The formation energy and net spin moment per atom of crystals of space group Immm

This table collects calculated formation energy and net spin moment per atom for 11 crystals of space group Immm. The calculations were carried out in VASP 6.6.1 with PBE.

| crystal | formation energy (eV/atom) | net moment per atom (μB) |
|---|---|---|
| Y6InCo2 | −0.280 | 0.0 |
| ZrCr6Ga6 | −0.124 | 0.0 |
| CaLu2Ga8Co3 | −0.448 | 0.0 |
| Na2CuO2 | −1.061 | 0.2 |
| TiVW2O8 | −2.326 | 0.2 |
| V3SnO8 | −2.132 | 0.2 |
| ZrMnSi2 | −0.697 | 0.3 |
| V3CrO8 | −2.270 | 0.4 |
| HfMo3O8 | −2.189 | 0.5 |
| Fe2Ni5 | −0.045 | 1.2 |
| Fe3Pt2 | −0.156 | 1.8 |

The formation energy is highest for Fe2Ni5, at −0.045 eV/atom, and lowest for TiVW2O8, at −2.326 eV/atom. I could not find a clear connection between the formation energy and the net spin moment per atom in these results.